**Worked example: formation energy, density, density of states near the Fermi level and volume per atom of crystals that contain germanium**

Below you will find 7 crystals that contain germanium, together with their formation energy, density, density of states near the Fermi level and volume per atom. These numbers were calculated using SIESTA and WC.

\begin{tabular}{lrrrrr}
\hline
crystal & structure & formation energy (eV/atom) & density (g/cm³) & DOS within 0.2 eV of the Fermi level (states/eV per atom) & volume per atom (Å³) \\
\hline
ZnGeS2 & R-3m & -0.564 & 4.73 & 0.06 & 17.743 \\
Pd2SiGe & Pmc2\_1 & -0.505 & 8.43 & 0.29 & 15.436 \\
Ge3SnPb2 & I-4m2 & 0.203 & 6.65 & 0.14 & 31.269 \\
HgGeH6 & Fm-3m & 0.260 & 4.78 & 0.12 & 12.121 \\
ZnGeH6 & R-3 & 0.260 & 2.86 & 0.13 & 10.463 \\
Si3Ge2SnC2 & Cm & 0.290 & 4.75 & 0.25 & 16.261 \\
GePb2C & R3m & 1.045 & 8.10 & 0.26 & 25.587 \\
\hline
\end{tabular}

Of the crystals in the table, Pd2SiGe has the highest density, at 8.43 g/cm³, and ZnGeH6 has the lowest, at 2.86 g/cm³. In most cases, a crystal whose density of states near the Fermi level is higher also has a higher density. Compare ZnGeH6 with ZnGeS2. Although ZnGeH6 has the higher density of states near the Fermi level of the two (0.13 states/eV per atom and 0.06 states/eV per atom), its density of 2.86 g/cm³ is lower than the 4.73 g/cm³ of ZnGeS2.